Table of maximum shift of a host atom and defect formation energy for point defects in crystals that contain indium

Each row holds one of 7 point defects in crystals that contain indium. The columns give maximum shift of a host atom and defect formation energy. The values come from calculations with SevenNet-l3i5 in SevenNet.

| crystal | crystal structure | defect | max. shift of a host atom (Å) | defect formation energy (eV) |
|---|---|---|---|---|
| InAgSe2 | I-42d | Cu interstitial, cell of 33 atoms | 0.19 | 0.848 |
| AlGa2In3P6 | P3m1 | Ga interstitial, cell of 37 atoms | 0.14 | 2.338 |
| Al2In5P5N2 | Imm2 | H interstitial, cell of 29 atoms | 0.20 | 0.683 |
| GaIn3As2P2 | P3m1 | Ga interstitial, cell of 33 atoms | 0.09 | 1.387 |
| Ga5InN6 | P3m1 | N vacancy (site 2 of 6), cell of 35 atoms | 0.18 | 4.279 |
| ScInN2 | P3m1 | In-on-Sc antisite, cell of 36 atoms | 0.11 | 3.483 |
| InAgO2 | R-3m | F interstitial, cell of 29 atoms | 0.36 | −1.454 |

At 4.279 eV, the N vacancy in Ga5InN6 has the highest defect formation energy in the table. At the other end stands the F interstitial in InAgO2, with −1.454 eV. Where the defect formation energy is higher, the maximum shift of a host atom is usually smaller. One exception is the N vacancy in Ga5InN6. Its defect formation energy of 4.279 eV exceeds the 1.387 eV of the Ga interstitial in GaIn3As2P2. Its maximum shift of a host atom, 0.18 Å, is nevertheless larger than the 0.09 Å of the Ga interstitial in GaIn3As2P2. Split the table by whether the crystals contain nitrogen. The 3 that do have a mean defect formation energy of 2.815 eV. The others have a mean of 0.780 eV.